**The work function and density of states near the Fermi level of films with (110) faces**

The values in the table below are the work function and density of states near the Fermi level of 10 films with (110) faces, calculated with AM05 using SIESTA 5.4.2. The crystal structures themselves had been relaxed beforehand with PBEsol.

```json
[
  {"crystal": "ZrN(110)", "crystal structure": "rock salt", "film": "11.3 Å", "work function (eV)": 2.150, "DOS within 0.2 eV of the Fermi level (states/eV per atom)": 0.37},
  {"crystal": "WMoSi4(110)", "crystal structure": "C2/m", "film": "11.8 Å", "work function (eV)": 4.883, "DOS within 0.2 eV of the Fermi level (states/eV per atom)": 0.43},
  {"crystal": "LaB6(110)", "crystal structure": "Pm-3m", "film": "5.8 Å", "work function (eV)": 4.768, "DOS within 0.2 eV of the Fermi level (states/eV per atom)": 0.46},
  {"crystal": "Al2Cu(110)", "crystal structure": "Pmmm", "film": "4.3 Å", "work function (eV)": 4.208, "DOS within 0.2 eV of the Fermi level (states/eV per atom)": 0.49},
  {"crystal": "TiVSi4(110)", "crystal structure": "F222", "film": "8.1 Å", "work function (eV)": 3.920, "DOS within 0.2 eV of the Fermi level (states/eV per atom)": 0.64},
  {"crystal": "TiTaSi4(110)", "crystal structure": "F222", "film": "6.2 Å", "work function (eV)": 3.990, "DOS within 0.2 eV of the Fermi level (states/eV per atom)": 0.64},
  {"crystal": "V5S4(110)", "crystal structure": "I4/m", "film": "12.5 Å", "work function (eV)": 3.462, "DOS within 0.2 eV of the Fermi level (states/eV per atom)": 0.88},
  {"crystal": "FePt(110)", "crystal structure": "P4/mmm", "film": "9.5 Å", "work function (eV)": 4.724, "DOS within 0.2 eV of the Fermi level (states/eV per atom)": 0.89},
  {"crystal": "HfAlPd(110)", "crystal structure": "half-Heusler", "film": "4.3 Å", "work function (eV)": 3.608, "DOS within 0.2 eV of the Fermi level (states/eV per atom)": 1.19},
  {"crystal": "FeCo2Ni3(110)", "crystal structure": "P4mm", "film": "5.2 Å", "work function (eV)": 4.551, "DOS within 0.2 eV of the Fermi level (states/eV per atom)": 1.45}
]
```

In this set of crystals, knowing the density of states near the Fermi level tells you little about the work function.